Computed effective electron mass, minimum direct gap and effective hole mass for crystals that contain arsenic

The table below lists the effective electron mass, minimum direct gap and effective hole mass of 9 crystals that contain arsenic, as calculated with rSCAN in GPAW 26.7.0. The calculations were performed on structures that had been relaxed beforehand with PBE.

```
crystal                electron mass (mₑ)  minimum direct gap (eV)  hole mass (mₑ)
GaCuAsCl (I2_12_12_1)                 0.1                     0.62            0.87
Na5Sr2As3 (I4/mmm)                    0.1                     0.80            0.80
LiGaAsCl (I2_12_12_1)                 0.5                     1.43            0.76
GaCuAsBr (I2_12_12_1)                 0.1                     0.50            0.56
GaAuAsCl (I2_12_12_1)                 0.1                     0.93            0.35
Al4AsP3 (P-43m)                       0.3                     1.63            0.33
Al2Ga2AsP3 (Fmm2)                     0.4                     1.94            0.27
Al2SbAs (P-4m2)                       0.2                     1.03            0.21
AlIn2As2P (Cm)                        0.1                     0.89            0.15
```

At 1.94 eV, the minimum direct gap of Al2Ga2AsP3 is the largest in this set. That of GaCuAsBr, at 0.50 eV, is the smallest. A tendency is apparent: where the minimum direct gap is larger, the effective electron mass is usually larger as well. One exception is Al4AsP3, compared with LiGaAsCl. Although the minimum direct gap of Al4AsP3 is larger (1.63 eV against 1.43 eV), its effective electron mass (0.3 mₑ) is smaller than that of LiGaAsCl (0.5 mₑ). A mean minimum direct gap of 1.49 eV is obtained for the 3 crystals that contain phosphorus, against 0.89 eV for all others.